The table below lists the distance to the site's neighbours, change in volume per atom and substitution energy of 7 lead-doped crystals, which I calculated with PET-OMat-S+D3(BJ) in UPET.

```json
[
  {"crystal": "Sb2Te2Se", "crystal structure": "R-3m", "defect": "Pb-doped, cell of 35 atoms", "mean distance to neighbours (Å)": 3.0947, "change in volume (%)": -0.288, "substitution energy (eV)": -0.4},
  {"crystal": "Ba2AgAuBi2", "crystal structure": "P-6m2", "defect": "Pb-doped, cell of 24 atoms", "mean distance to neighbours (Å)": 3.0482, "change in volume (%)": 2.170, "substitution energy (eV)": 1.1},
  {"crystal": "Ga3InSe4", "crystal structure": "P3m1", "defect": "Pb-doped, cell of 32 atoms", "mean distance to neighbours (Å)": 2.7468, "change in volume (%)": 1.964, "substitution energy (eV)": 1.3},
  {"crystal": "Ga2S3", "crystal structure": "Cc", "defect": "Pb-doped, cell of 30 atoms", "mean distance to neighbours (Å)": 2.7105, "change in volume (%)": 3.059, "substitution energy (eV)": 2.1},
  {"crystal": "SrSc2O4", "crystal structure": "Cmcm", "defect": "Pb-doped, cell of 42 atoms", "mean distance to neighbours (Å)": 2.3540, "change in volume (%)": 2.497, "substitution energy (eV)": 7.4},
  {"crystal": "CaAl2O4", "crystal structure": "P2_1/m", "defect": "Pb-doped, cell of 28 atoms", "mean distance to neighbours (Å)": 2.2646, "change in volume (%)": 7.260, "substitution energy (eV)": 7.8},
  {"crystal": "Al2GaN3", "crystal structure": "Cm", "defect": "Pb-doped, cell of 36 atoms", "mean distance to neighbours (Å)": 2.1576, "change in volume (%)": 3.106, "substitution energy (eV)": 6.1}
]
```

The data show an inverse link between distance to the site's neighbours and change in volume per atom, although some crystals may not follow it. One exception is Pb-doped Ba2AgAuBi2: its distance to the site's neighbours is larger than that of Pb-doped Ga3InSe4 (3.0482 Å against 2.7468 Å), yet its change in volume per atom is larger (2.170 % against 1.964 %). Of all entries, Pb-doped CaAl2O4 shows the largest change in volume per atom (7.260 %), while Pb-doped Sb2Te2Se shows the smallest change in volume per atom (-0.288 %). For the defects, which are neutral, the energies assume exchange of atoms with the pure elements.